None of the numbers in this table were measured. They are the band gap and minimum optical phonon frequency of 6 crystals of space group I4/mmm, computed with GFN1-xTB in tblite. The mean atomic mass was not computed in the calculations but derived from the formula.

\begin{tabular}{lrrr}
\hline
crystal & mean atomic mass (u) & band gap (eV) & min. optical phonon at Γ (cm⁻¹) \\
\hline
C & 12 & 5.807 & 758.34 \\
Cu3AuCl4 & 66 & 0.000 & 21.65 \\
Ag5Cl4F & 70 & 1.500 & -51.11 \\
Ge & 73 & 0.000 & 59.18 \\
Ag5Br4F & 88 & 1.276 & -47.57 \\
Ag5I4F & 107 & 0.938 & -73.66 \\
\hline
\end{tabular}

There is a general tendency in the table for a higher mean atomic mass to go along with a lower minimum optical phonon frequency. One exception is Ge. Its mean atomic mass of 73 u is higher than the 66 u of Cu3AuCl4, but its minimum optical phonon frequency, at 59.18 cm⁻¹, is higher than that of Cu3AuCl4, at 21.65 cm⁻¹. The 3 crystals that contain fluorine have a mean minimum optical phonon frequency of -57.45 cm⁻¹, while the rest average 279.72 cm⁻¹. Phonon frequencies are normally positive. When the table shows a negative one, it stands for an imaginary frequency, a sign that the crystal is not stable as built here.